The table below lists the surface energy and maximum atomic spin moment of 11 films with (11-20) faces that contain selenium, calculated with PBEsol in GPAW.

```
crystal          crystal structure   film  surface energy (J/m²)  max. spin moment of an atom (μB)
MnHgTeSe(11-20)               P3m1  8.8 Å                   0.25                               4.2
MnZnSe2(11-20)                P3m1  4.0 Å                   0.37                               4.2
TiCrSe2(11-20)               P-3m1  7.1 Å                   0.74                               3.3
MnCdTeSe(11-20)                R3m  4.4 Å                   0.29                               4.2
FeSe(11-20)              NiAs type  7.4 Å                   1.40                               1.0
MnCdSeS(11-20)                 R3m  7.6 Å                   0.60                               4.1
VSe(11-20)               NiAs type  5.5 Å                   0.80                               1.5
CrCuSe2(11-20)                 R3m  7.4 Å                   0.57                               2.9
CrCdSe2(11-20)                 R3m  8.3 Å                   0.34                               3.4
NaCrSe2(11-20)                R-3m  7.4 Å                   0.74                               2.8
CrFeTeSe(11-20)               P3m1  3.9 Å                   0.47                               2.5
```

Where a crystal has a larger maximum atomic spin moment than another, its surface energy is in most cases lower. A counterexample is given by TiCrSe2(11-20) and CrFeTeSe(11-20). Although TiCrSe2(11-20) has the larger maximum atomic spin moment (3.3 μB against 2.5 μB), a higher surface energy is obtained for it (0.74 J/m² against 0.47 J/m²). When only the 4 crystals that contain manganese are considered, the mean maximum atomic spin moment is 4.2 μB. The rest average 2.5 μB.